Net spin moment per atom and density of states near the Fermi level computed for crystals of space group Fmmm

We used SIESTA 5.4.2 with LDA to calculate the net spin moment per atom and density of states near the Fermi level of 10 crystals of space group Fmmm, and the table summarizes what came out. Before the calculations, the structures were relaxed with a different method, PBEsol. The mean atomic mass needs no calculation, as it follows from the formula alone.

```
crystal  net moment per atom (μB)  mean atomic mass (u)  DOS within 0.2 eV of the Fermi level (states/eV per atom)
Fe3Co2                      2.065                 57.08                                                       1.32
MnFe2                       1.612                 55.54                                                       1.21
Fe4Co                       2.138                 56.46                                                       1.10
Fe4Ni                       1.874                 56.41                                                       1.10
MnFe4                       1.823                 55.66                                                       1.08
Fe4Pd                       1.986                 65.96                                                       0.97
Fe2Co                       2.178                 56.87                                                       0.95
FeNiB                       0.493                 41.78                                                       0.92
FeCoB                       0.871                 41.86                                                       0.91
CoNiB                       0.110                 42.81                                                       0.82
```

As a rule, though not in every case, the crystals with a larger net spin moment per atom are also those with a higher mean atomic mass. Fe4Co and Fe4Pd run against this tendency. Although the net spin moment per atom of Fe4Co is larger, 2.138 μB as against 1.986 μB, its mean atomic mass (56.46 u) is lower than that of Fe4Pd (65.96 u). Across the table, the net spin moment per atom ranges from 0.110 μB for CoNiB to 2.178 μB for Fe2Co. For the 3 crystals that contain boron, the mean net spin moment per atom comes to 0.491 μB, and for the rest it comes to 1.954 μB.